### Effective electron mass, minimum direct gap and formation energy of crystals of four elements

Listed below are the effective electron mass, minimum direct gap and formation energy of 12 crystals of four elements. The values were calculated with GPAW 26.7.0 at the r2SCAN level. The mean atomic mass column is determined by the formula of each crystal, not by the calculations.

```
crystal      structure  electron mass (mₑ)  mean atomic mass (u)  minimum direct gap (eV)  formation energy (eV/atom)
NbAg3Te3Se         R3m               1.093                   110                      1.7                     −0.3663
Y2Sc2AlN5         C2/m               0.305                    36                      1.5                     −1.7784
Zn3Pb3Te5S        P3m1               0.486                   124                      1.5                     −0.4249
Sc2AlInO6           R3               0.528                    33                      4.6                     −3.1460
Al8In2Sb5P5         Cm               0.377                    60                      0.8                     −0.4070
Mg6TeSO12          R-3               0.475                    25                      3.9                     −2.2497
ZrSiN2O             Cc               2.278                    33                      3.8                     −1.9692
K2PO3F            Pnma               0.531                    25                      5.4                     −2.5623
Hf2SiSnO8         Pmmm               0.484                    53                      2.7                     −2.8803
NaLaCo4O8        F-43m               1.141                    38                      1.9                     −1.7067
Hf2TaIrO8         Cmm2               0.647                    72                      1.3                     −2.8779
Be3CdSeS3         Amm2               0.395                    39                      2.3                     −0.9141
```

With 5.4 eV, the minimum direct gap of K2PO3F is the largest in the set. The smallest minimum direct gap, 0.8 eV, is calculated for Al8In2Sb5P5. A higher mean atomic mass is generally accompanied by a smaller minimum direct gap, although the trend is not strict. An exception is provided by Hf2SiSnO8 and Y2Sc2AlN5: Hf2SiSnO8 has the higher mean atomic mass (53 u against 36 u), yet its minimum direct gap is larger (2.7 eV against 1.5 eV). A mean minimum direct gap of 3.4 eV is found for the 7 crystals that contain oxygen, and of 1.6 eV for the others.